The table collects calculated density of states near the Fermi level and formation energy for 12 crystals of space group Pmmm. The method was LDA, and the program Quantum ESPRESSO. Unlike the other columns, the mean atomic mass was not calculated but taken from the formula. Not every crystal considered here is necessarily one that can be made. Calculations of this type do not decide the question, and some of the crystals exist only on paper.

```
crystal     DOS within 0.2 eV of the Fermi level (states/eV per atom)  formation energy (eV/atom)  mean atomic mass (u)
Zn3CS                                                           0.072                        0.20                 48.04
HfAlB4                                                          0.136                       −0.50                 41.45
Zn3SeC                                                          0.152                        0.28                 57.42
TiMn2AuO4                                                       0.225                       −1.49                 52.34
Pt3PbS4                                                         0.409                       −0.40                115.09
LiCdAu2Pt4                                                      0.501                       −0.16                161.70
HfTaSi2                                                         0.503                       −0.40                103.90
ZrNbSi2                                                         0.562                       −0.49                 60.08
Fe2NiPt                                                         0.681                       −0.10                 91.37
FeCoNi4Pt2                                                      1.257                       −0.08                 92.46
MnFeCo3Ni3                                                      1.260                        0.01                 57.96
CoNi4PdPt2                                                      1.379                       −0.04                 98.79
```

The highest formation energy in the table belongs to Zn3SeC, at 0.28 eV/atom, and the lowest to TiMn2AuO4, at −1.49 eV/atom. There is no obvious connection here between density of states near the Fermi level and formation energy.